We calculated the band gaps of 15 crystals of 5 elements with PBE+D3(BJ), running Quantum ESPRESSO, and the values are set out in the table below. The atomic positions and cells had been relaxed with PBE before the present calculations were made. The mean atomic mass was not a result of the calculations. It followed directly from the formula.

```
crystal         structure  mean atomic mass (u)  band gap (eV)
Bi3SbAsClO4            Cm                 92.31           0.97
Bi3SbPClO4             Cm                 87.91           1.05
Bi2Sb2PClO4            Cm                 79.19           1.15
BaCaAl4Si2Pb2        P3m1                 75.59           0.00
Al3In3Sb2AsP3        Pmm2                 69.73           0.00
Na2BiSbSeS3          Imm2                 68.98           0.36
Al3In3SbAs2P3          Pm                 65.83           0.00
Mg3Zn2Cd3Se3S5         Cm                 58.63           1.55
LuAlGaInO6             Cm                 48.25           2.27
BaCSNCl            P2_1/m                 46.17           4.13
Al2GaInCu4O8         P2/m                 38.79           1.10
MgZnSiSnO6             R3                 33.25           2.69
CsAgH4SO5              Cm                 29.74           3.03
Li2Al2SiGe3O12         P1                 25.29           3.64
CsLiH4SO5              Cm                 21.33           4.46
```

In most cases, a crystal with a higher mean atomic mass than another had a smaller band gap. An exception was found in Bi3SbPClO4 and Al3In3SbAs2P3. Although the mean atomic mass was higher for Bi3SbPClO4 (87.91 u) than for Al3In3SbAs2P3 (65.83 u), the band gap of Bi3SbPClO4 was larger: 1.05 eV against 0.00 eV. The mean band gap was 0.59 eV for the 6 crystals that contain antimony and 2.54 eV for the others.